For 8 crystals of space group P-6m2, the mean nearest-neighbour distance and density of states near the Fermi level were computed with GPAW using PBEsol. The values are collected in the table below. The mean atomic mass is not a calculated result. It follows directly from the chemical formula.

| crystal | mean nearest-neighbour distance (Å) | mean atomic mass (u) | DOS within 0.2 eV of the Fermi level (states/eV per atom) |
|---|---|---|---|
| ZrTi3N4 | 2.14 | 36.4 | 0.33 |
| TiMo3N4 | 2.13 | 49.0 | 0.44 |
| CoSbTe2S2 | 2.68 | 83.3 | 0.56 |
| ZrHf3N4 | 2.26 | 85.3 | 0.26 |
| Cu3BiP | 2.28 | 86.1 | 0.51 |
| ScAuSi | 2.60 | 90.0 | 0.36 |
| Y2TlAs3 | 2.88 | 101.2 | 0.32 |
| Ru6WMo | 2.67 | 110.8 | 1.01 |

Broadly speaking, mean atomic mass and mean nearest-neighbour distance move together: the crystals whose mean atomic mass is higher mostly show a larger mean nearest-neighbour distance. A comparison of Cu3BiP with CoSbTe2S2 runs the other way. With 86.1 u against 83.3 u, the mean atomic mass of Cu3BiP is higher, while its mean nearest-neighbour distance, 2.28 Å against 2.68 Å, is smaller.